Table of formation energy and mean nearest-neighbour distance: crystals of space group P-3m1

For 12 crystals of space group P-3m1, the formation energy and mean nearest-neighbour distance below were computed with PET-OMat-S using UPET.

| crystal | formation energy (eV/atom) | mean nearest-neighbour distance (Å) |
|---|---|---|
| Al2GaH9 | 0.08 | 1.7249 |
| V2N3 | -0.85 | 1.7507 |
| SrGa2H2 | -0.41 | 1.8913 |
| Ga2PN | 0.31 | 2.3165 |
| LiFeS2 | -0.73 | 2.3585 |
| SiGe3 | 0.02 | 2.4363 |
| Al2GaP3 | -0.23 | 2.5399 |
| YTi2Si2 | -0.40 | 2.6301 |
| Cr5Te8 | -0.21 | 2.7253 |
| YbMn2Sb2 | -0.21 | 2.7665 |
| Cs3Sb2Br9 | -1.35 | 3.0439 |
| Ca2LiAg3 | -0.25 | 3.0743 |

The formation energy is highest for Ga2PN, at 0.31 eV/atom, and lowest for Cs3Sb2Br9, at -1.35 eV/atom. No clear link between mean nearest-neighbour distance and formation energy appears in these values.